## Volume per atom, elastic constant C11, elastic constant C44 and bulk modulus for a set of crystals that contain lead

This table collects volume per atom, elastic constant C11, elastic constant C44 and bulk modulus for 13 crystals that contain lead, each calculated with PBE in the unnamed code.

| crystal | structure | volume per atom (Å³) | C11 (GPa) | C44 (GPa) | bulk modulus (GPa) |
|---|---|---|---|---|---|
| TiSnPb2O6 | P4/mmm | 13.26 | 276.08 | 85.1 | 159 |
| ZrTi2Pb3O9 | P-3m1 | 13.35 | 236.56 | 68.1 | 118 |
| TiSnPb2O6 | P4mm | 13.85 | 236.59 | 23.7 | 85 |
| Ba2TiPbO6 | P4mm | 14.92 | 228.22 | 64.6 | 103 |
| MoPb2 | P6_222 | 22.69 | 120.96 | 39.7 | 88 |
| NbPb2 | P6_222 | 23.70 | 134.13 | 37.4 | 84 |
| GePb3C2 | I-4m2 | 23.74 | 83.61 | 22.2 | 55 |
| ZnPb | CsCl type | 24.52 | 47.80 | 3.3 | 43 |
| ZnPbSeS | R3m | 26.57 | 65.69 | 10.3 | 40 |
| Si2Pb | P3m1 | 27.03 | 94.27 | 28.8 | 51 |
| SrPbCl4 | R-3m | 29.22 | 50.56 | 18.0 | 35 |
| Pb4TeSeS2 | R3m | 29.76 | 81.23 | 40.0 | 47 |
| Pb4TeSe3 | R3m | 31.97 | 60.78 | 10.6 | 31 |

- The volume per atom is largest for Pb4TeSe3 and smallest for TiSnPb2O6 (P4/mmm), at 31.97 Å³ and 13.26 Å³ respectively.
- As a rule, the entries with a higher bulk modulus are those with a smaller volume per atom.
- The trend does not hold for Si2Pb and ZnPb. Although the bulk modulus of Si2Pb is higher (51 GPa versus 43 GPa), its volume per atom is larger (27.03 Å³ versus 24.52 Å³).
- Likewise, Pb4TeSeS2 has a higher bulk modulus than ZnPbSeS, 47 GPa compared with 40 GPa, while its volume per atom is larger, with 29.76 Å³ for Pb4TeSeS2 and 26.57 Å³ for ZnPbSeS.
- Close in bulk modulus, at 85 GPa and 84 GPa, the crystals TiSnPb2O6 (P4mm) and NbPb2 are far apart in volume per atom, at 13.85 Å³ and 23.70 Å³.

Volumes from PBE tend to be slightly larger than measured ones, which makes the densities slightly too low.